Work function and maximum atomic spin moment, calculated with r2SCAN in the unnamed plane-wave code, for 13 films that contain aluminium. Values are below. Before these runs, all structures were relaxed with PBE.

```
crystal              crystal structure                     film  work function (eV)  max. spin moment of an atom (μB)
Mn4Al6Co5Ni5(110)                    –  10 Å, Mn at the surface                4.68                             3.759
Mn2AlSb(001)                      P2_1                   14.8 Å                4.19                             3.735
Mn4Al2BiSb(100)                      –  10 Å, Bi at the surface                4.05                             3.729
Mn4Al2PbSb(100)                      –  10 Å, Pb at the surface                4.20                             3.722
Mn4Al2SbAs(100)                      –  10 Å, As at the surface                4.17                             3.716
Mn2AlGa(110)                      Pmmm                    6.5 Å                4.65                             3.586
Hf5Mn2Al3(11-20)                     –   8 Å, Mn at the surface                3.27                             3.558
Mn2AlAs(100)                      P2_1                    4.7 Å                4.22                             3.492
MnAlNiSi(110)                    F-43m                    4.0 Å                4.58                             3.469
Al2Fe3Ni5(101)                       –  10 Å, Al at the surface                4.73                             3.009
AlFeCo2(110)                         –   8 Å, Al at the surface                4.68                             2.981
Al3Co3Ni2Pt2(11-20)                  –   8 Å, Co at the surface                4.48                             2.049
TiAl5Co(001)                         –  13 Å, Ti at the surface                3.40                             0.365
```

Maximum atomic spin moment shows no clear dependence on work function in these rows. Maximum atomic spin moment runs from 0.365 μB for TiAl5Co(001) up to 3.759 μB for Mn4Al6Co5Ni5(110). 9 crystals contain manganese. Their mean maximum atomic spin moment is 3.641 μB. The others average 2.101 μB.